## Computed maximum atomic spin moment and density of states near the Fermi level across crystals that contain indium

Using the unnamed code with r2SCAN, we obtained the maximum atomic spin moment and density of states near the Fermi level of 14 crystals that contain indium, listed below.

| crystal | max. spin moment of an atom (μB) | DOS within 0.2 eV of the Fermi level (states/eV per atom) |
|---|---|---|
| SmLuIn2 (Heusler) | 5.708 | 2.270 |
| MnInPd2 (Heusler) | 4.304 | 0.407 |
| InFeCo2 (Heusler) | 3.063 | 0.673 |
| TmInFe2 (Heusler) | 2.985 | 2.409 |
| ErNbInC (P6_3mc) | 2.962 | 0.363 |
| InFe (P6/mmm) | 2.670 | 0.540 |
| V2Zn5In (C222) | 2.250 | 0.343 |
| TmInCu2 (Heusler) | 1.653 | 2.233 |
| TmInAu2 (Heusler) | 1.566 | 2.313 |
| TmLuIn2 (Heusler) | 1.477 | 2.407 |
| V3InN4 (Pm-3m) | 1.422 | 0.671 |
| In2CoNi (P4/mmm) | 1.275 | 0.428 |
| In3Ni4Au (P-6m2) | 0.871 | 0.607 |
| InNi3 (P6_3/mmc) | 0.323 | 0.845 |

The maximum atomic spin moment is largest for SmLuIn2 (5.708 μB) and smallest for InNi3 (0.323 μB). Here the maximum atomic spin moment and the density of states near the Fermi level appear largely unrelated.